We calculated the density and minimum optical phonon frequency of 10 crystals of space group P6/mmm using rev-vdW-DF2 as implemented in CP2K. The table below collects the values.

| crystal | density (g/cm³) | min. optical phonon at Γ (cm⁻¹) |
|---|---|---|
| TiB2 | 4.525 | 517.06 |
| Ti | 4.735 | 125.15 |
| BaGa2 | 5.279 | 77.45 |
| LaAg2 | 7.956 | 76.34 |
| Zr | 6.583 | 59.00 |
| BaSn5 | 6.421 | 30.95 |
| LaYAl4Rh6 | 7.617 | 18.64 |
| LaGa2 | 6.449 | −54.85 |
| Ta | 16.380 | −111.92 |
| Nb | 8.381 | −171.63 |

No crystal in the table exceeded the density of Ta, which came to 16.380 g/cm³, and none fell below the 4.525 g/cm³ of TiB2. The density and the minimum optical phonon frequency tended to move in opposite directions in this table. A counterexample came from LaAg2 and LaGa2: with 7.956 g/cm³ the density of LaAg2 was higher than the 6.449 g/cm³ of LaGa2, but its minimum optical phonon frequency of 76.34 cm⁻¹ was higher than −54.85 cm⁻¹. The phonon table followed the usual practice of writing imaginary frequencies as negative numbers. Wherever one appeared, it indicated that the structure was not stable in this form.